**A table of crystals of space group P-4m2 with their band gaps**

Here are 10 crystals of space group P-4m2 together with their band gaps. These values are calculated, not measured: the method is PBEsol, and the program is FLEUR. Before these calculations, the crystal structures had been relaxed with PBE. The mean atomic mass listed here follows from the formula and does not depend on the calculations.

| crystal | mean atomic mass (u) | band gap (eV) |
|---|---|---|
| SiC3 | 16 | 1.22 |
| GeC3 | 27 | 1.28 |
| SnC3 | 39 | 0.23 |
| Li2ZnCdP2 | 42 | 0.85 |
| GaInN2 | 53 | 0.15 |
| PbC3 | 61 | 0.00 |
| In2SbAs | 107 | 0.00 |
| Mn2Ni3Au3 | 110 | 0.00 |
| LiHgSnSb2 | 114 | 0.00 |
| ZnPbTe2 | 132 | 0.31 |

In most rows, the mean atomic mass is lower when the band gap is larger. This is a tendency rather than a strict rule. Compare ZnPbTe2 and PbC3. ZnPbTe2 has the larger band gap, 0.31 eV against 0.00 eV. But its mean atomic mass, 132 u, is higher than the 61 u of PbC3. The 4 crystals that contain carbon have a mean band gap of 0.68 eV. For the others, the mean is 0.22 eV.